In Quantum ESPRESSO, we ran LDA calculations on 7 crystals of space group P3m1. The table holds the resulting mean nearest-neighbour distance and formation energy.

```
crystal     mean nearest-neighbour distance (Å)  formation energy (eV/atom)
Al5InPN5                                   1.94                       -1.27
TiNbV2N4                                   1.97                       -1.55
Nb4CN3                                     2.17                       -1.19
Ga5InSbAs5                                 2.46                       -0.22
CoIrRu                                     2.53                        0.11
CuPt                                       2.55                       -0.09
ScInGeS                                    2.55                       -0.75
```

Crystals with a larger mean nearest-neighbour distance tend to have a higher formation energy as well. One exception is ScInGeS, whose mean nearest-neighbour distance of 2.55 Å is larger than the 2.53 Å of CoIrRu, whilst its formation energy, -0.75 eV/atom, is lower than 0.11 eV/atom. CoIrRu (mean nearest-neighbour distance 2.53 Å, formation energy 0.11 eV/atom) and ScInGeS (mean nearest-neighbour distance 2.55 Å, formation energy -0.75 eV/atom) show that two crystals with nearly equal mean nearest-neighbour distance can differ clearly in formation energy. The formation energy ranges from -1.55 eV/atom for TiNbV2N4 to 0.11 eV/atom for CoIrRu. The 3 crystals that contain nitrogen have a mean formation energy of -1.34 eV/atom, the others one of -0.24 eV/atom.